In this exercise we look at 8 films that contain aluminium. Their band gap and electron affinity were calculated with PBEsol, using Quantum ESPRESSO, and are listed in the table. The crystal structures were relaxed beforehand with PBE, a different method from the one used for these values.

| crystal | crystal structure | film | band gap (eV) | electron affinity (eV) |
|---|---|---|---|---|
| Al2O3(0001) | R-3c | 8.8 Å | 4.656 | 1.950 |
| RbAlO2(010) | Pna2_1 | 11.9 Å | 2.807 | 1.772 |
| YAl3N4(11-20) | P3m1 | 8.2 Å | 2.125 | 2.429 |
| AlAs(11-20) | wurtzite | 10.1 Å | 1.498 | 3.965 |
| AlP(110) | zinc blende | 13.6 Å | 0.986 | 4.719 |
| Sc2AlN3(001) | Immm | 18.5 Å | 0.636 | 2.779 |
| Al2CS(11-20) | R3m | 8.6 Å | 0.580 | 4.077 |
| Al2AsP(11-20) | R3m | 6.0 Å | 0.301 | 5.157 |

At the top of the range of band gap is Al2O3(0001) with 4.656 eV. At the bottom is Al2AsP(11-20) with 0.301 eV. In most cases, a crystal with a larger electron affinity has a smaller band gap. Al2O3(0001) goes against this tendency. Its electron affinity is larger than that of RbAlO2(010) (1.950 eV against 1.772 eV), yet its band gap, 4.656 eV, is larger than the 2.807 eV of RbAlO2(010).